For 15 crystals of four elements I calculated the elastic constant C44 and transverse speed of sound with SevenNet-l3i5+D3(BJ), using SevenNet 0.13.0. The results are in the table.

```
crystal             C44 (GPa)  transverse speed of sound (km/s)
HfZn2PbO6 (R3)             51                               2.6
InCu2BSe4 (I-4)            26                               1.9
NaSn2BiO6 (P4/mmm)         58                               3.2
Mg2TiGeO6 (R3)             76                               4.4
LaAgTeO (P3m1)              6                               1.3
HfTiZn2O6 (R3)             68                               3.2
Zn2AlAgS4 (I-42m)          31                               2.4
SiGeSn2O8 (I-4)            32                               2.8
LuAlGa2S6 (R3)             21                               2.4
Li2SbOF5 (P3_1)            37                               2.9
ZnInTlO4 (R3m)             39                               2.1
HfSi2SnO8 (I-4m2)          89                               3.9
LaAl2BiO6 (P4/mmm)        143                               3.9
TiSnPb2O6 (P4mm)           50                               2.6
Hf2SiGeO8 (I-4m2)          88                               3.6
```

As a rule in this table, a higher transverse speed of sound goes together with a higher elastic constant C44. One pair that does not fit is Li2SbOF5 (transverse speed of sound 2.9 km/s, elastic constant C44 37 GPa) and HfZn2PbO6 (transverse speed of sound 2.6 km/s, elastic constant C44 51 GPa). The transverse speed of sound of Li2SbOF5 is higher, and still its elastic constant C44 is lower.